Computed band gap, effective hole mass and effective electron mass of selected crystals that contain scandium

The band gap, effective hole mass and effective electron mass of 6 crystals that contain scandium were computed with GPAW, using PBEsol, and are shown in the following table. Before these calculations, all structures were relaxed with PBE.

```json
[
  {"crystal": "ScSbTeS2 (Imm2)", "band gap (eV)": 0.54, "hole mass (mₑ)": 0.72, "electron mass (mₑ)": 0.638},
  {"crystal": "Sc3InO6 (Cm)", "band gap (eV)": 3.27, "hole mass (mₑ)": 2.66, "electron mass (mₑ)": 0.573},
  {"crystal": "Y3Sc2GaN6 (P3m1)", "band gap (eV)": 0.30, "hole mass (mₑ)": 0.51, "electron mass (mₑ)": 0.270},
  {"crystal": "LaScAl2O6 (P-3m1)", "band gap (eV)": 3.40, "hole mass (mₑ)": 1.68, "electron mass (mₑ)": 0.404},
  {"crystal": "ScInN2 (R-3m)", "band gap (eV)": 1.81, "hole mass (mₑ)": 0.41, "electron mass (mₑ)": 0.701},
  {"crystal": "La2ScAl3O9 (Cmmm)", "band gap (eV)": 2.18, "hole mass (mₑ)": 0.85, "electron mass (mₑ)": 0.865}
]
```

In most cases, the crystals with a larger effective hole mass are also those with a larger band gap. The tendency does not hold for ScSbTeS2 and ScInN2. With 0.72 mₑ against 0.41 mₑ, ScSbTeS2 has the larger effective hole mass, but with 0.54 eV against 1.81 eV, its band gap is smaller.